## Table of outward shift of the neighbours and maximum shift of a host atom: cobalt vacancies

The table gives outward shift of the neighbours and maximum shift of a host atom for 11 cobalt vacancies, calculated with EAM in LAMMPS 22 Jul 2025.

```
crystal     crystal structure                                                                             defect  mean outward shift of neighbours (Å)  max. shift of a host atom (Å)
AlCo                   P4/mmm              Co vacancy, −0.5% biaxial strain in the (001) plane, cell of 31 atoms                                −0.034                          0.039
CoNiCu                   P3m1                                                       Co vacancy, cell of 26 atoms                                −0.030                          0.049
CoPd                     R-3m                                                       Co vacancy, cell of 31 atoms                                −0.006                          0.054
Fe4Co3Pd                Im-3m                                                       Co vacancy, cell of 31 atoms                                −0.056                          0.058
Al2Co               CdI2 type                                                       Co vacancy, cell of 26 atoms                                −0.056                          0.060
FeCo                CsCl type                                                       Co vacancy, cell of 31 atoms                                −0.069                          0.069
FeCo6Pt                P4/mmm                               Co vacancy (next to 8 Co and 4 Pt), cell of 31 atoms                                −0.040                          0.108
Fe2Co2NiPt               P4mm                                        Co vacancy (13-fold site), cell of 23 atoms                                −0.053                          0.110
CoAg                     R-3m                                                       Co vacancy, cell of 31 atoms                                 0.018                          0.116
Al5Co                    P2/m                Co vacancy, +2% biaxial strain in the (001) plane, cell of 23 atoms                                −0.025                          0.193
TaCo2                    R-3m  Co vacancy (site 2 of 2), +1% biaxial strain in the (111) plane, cell of 23 atoms                                −0.161                          0.193
```

Outward shift of the neighbours and maximum shift of a host atom show no clear relation in this table.